**Data set on crystals that contain zinc, with density and transverse speed of sound**

PET-OMAD-S calculations in UPET 0.3.1 gave the density and transverse speed of sound listed here for 10 crystals that contain zinc. The mean atomic mass needed no calculation beyond the formula.

\begin{tabular}{lrrrr}
\hline
crystal & structure & density (g/cm³) & transverse speed of sound (km/s) & mean atomic mass (u) \\
\hline
Mg3ZnS4 & P-43m & 2.5 & 2.78 & 33.32 \\
ZnBeS2 & I-42d & 3.5 & 3.66 & 34.63 \\
Mg2Zn2CdSe5 & I-4m2 & 4.6 & 2.00 & 68.66 \\
ZnAl2Se4 & spinel & 4.9 & 2.73 & 62.18 \\
Mg2ZnCd2Te5 & R3m & 5.0 & 1.62 & 97.68 \\
LiZnSb & half-Heusler & 5.2 & 2.21 & 64.69 \\
Zn3CdSe4 & P-43m & 5.5 & 2.13 & 78.05 \\
Zn2TeSe & P-4m2 & 5.6 & 2.14 & 84.33 \\
ZnCd4Te3Se2 & Imm2 & 5.8 & 1.65 & 105.58 \\
MgZn2Cu & P4/mmm & 6.3 & 2.22 & 54.65 \\
\hline
\end{tabular}

On the whole, a higher mean atomic mass went with a lower transverse speed of sound in this table. Zn2TeSe and Mg2Zn2CdSe5 did not fit the tendency. Zn2TeSe had the higher mean atomic mass, 84.33 u against 68.66 u, and still the higher transverse speed of sound, 2.14 km/s against 2.00 km/s.